PBE calculations performed in the unnamed plane-wave code provide the density and volume per atom of the 18 crystals of space group P6/mmm that contain nitrogen collected here. The mean atomic mass is not a result of the calculations but follows directly from the chemical formula.

```json
[
  {"crystal": "ZnGe2N", "mean atomic mass (u)": 56, "density (g/cm³)": 5.2, "volume per atom (Å³)": 18.0},
  {"crystal": "Ta2N", "mean atomic mass (u)": 125, "density (g/cm³)": 11.5, "volume per atom (Å³)": 18.1},
  {"crystal": "Sc2GaN3", "mean atomic mass (u)": 34, "density (g/cm³)": 4.2, "volume per atom (Å³)": 13.2},
  {"crystal": "Hf2TaN3", "mean atomic mass (u)": 97, "density (g/cm³)": 12.4, "volume per atom (Å³)": 13.0},
  {"crystal": "ZrZn4N", "mean atomic mass (u)": 61, "density (g/cm³)": 3.5, "volume per atom (Å³)": 29.4},
  {"crystal": "Hf2NbN2", "mean atomic mass (u)": 96, "density (g/cm³)": 6.6, "volume per atom (Å³)": 23.9},
  {"crystal": "Zn2SnN3", "mean atomic mass (u)": 49, "density (g/cm³)": 3.6, "volume per atom (Å³)": 22.6},
  {"crystal": "Zr2NbN3", "mean atomic mass (u)": 53, "density (g/cm³)": 6.8, "volume per atom (Å³)": 13.0},
  {"crystal": "Ca2Ge2N", "mean atomic mass (u)": 48, "density (g/cm³)": 2.9, "volume per atom (Å³)": 27.8},
  {"crystal": "Sc3Hf2N", "mean atomic mass (u)": 84, "density (g/cm³)": 4.2, "volume per atom (Å³)": 33.7},
  {"crystal": "YAl2N3", "mean atomic mass (u)": 31, "density (g/cm³)": 4.7, "volume per atom (Å³)": 10.9},
  {"crystal": "Mg3Si2N", "mean atomic mass (u)": 24, "density (g/cm³)": 1.3, "volume per atom (Å³)": 30.3},
  {"crystal": "TaN2", "mean atomic mass (u)": 70, "density (g/cm³)": 12.3, "volume per atom (Å³)": 9.4},
  {"crystal": "ZnSn2N2", "mean atomic mass (u)": 66, "density (g/cm³)": 6.3, "volume per atom (Å³)": 17.4},
  {"crystal": "MgSi2N", "mean atomic mass (u)": 24, "density (g/cm³)": 2.2, "volume per atom (Å³)": 18.2},
  {"crystal": "NbMnN2", "mean atomic mass (u)": 44, "density (g/cm³)": 4.9, "volume per atom (Å³)": 14.8},
  {"crystal": "Ge2N", "mean atomic mass (u)": 53, "density (g/cm³)": 5.8, "volume per atom (Å³)": 15.1},
  {"crystal": "Zn2GeN2", "mean atomic mass (u)": 46, "density (g/cm³)": 4.3, "volume per atom (Å³)": 17.8}
]
```

Among these crystals, Hf2TaN3 has the highest density (12.4 g/cm³) and Mg3Si2N the lowest density (1.3 g/cm³). A higher mean atomic mass is, for most entries, accompanied by a higher density. This does not apply to every pair. ZrZn4N has a higher mean atomic mass than NbMnN2 (61 u and 44 u) and nevertheless a lower density (3.5 g/cm³ and 4.9 g/cm³). Compared with NbMnN2, ZrZn4N has heavier atoms and yet a lower density. Its atoms take up more room (29.4 Å³ against 14.8 Å³ per atom), and because density equals mean atomic mass over volume per atom, this fully accounts for the result. The comparison of Sc3Hf2N with Zr2NbN3 also departs from the trend. Although the mean atomic mass of Sc3Hf2N is higher (84 u compared with 53 u), its density of 4.2 g/cm³ is lower than the 6.8 g/cm³ found for Zr2NbN3. Although the atoms of Sc3Hf2N are heavier, it is the less dense of the two, because they take up more room: a volume per atom of 33.7 Å³ against 13.0 Å³ for Zr2NbN3. Since density is the mean atomic mass divided by the volume per atom, this accounts for the difference entirely. A similar mean atomic mass does not imply a similar density: Hf2TaN3 and Hf2NbN2 agree closely in mean atomic mass (97 u and 96 u), yet their densities are 12.4 g/cm³ and 6.6 g/cm³. Averaged over the 3 crystals that contain tantalum, the density is 12.1 g/cm³. For the remaining crystals the mean is 4.4 g/cm³.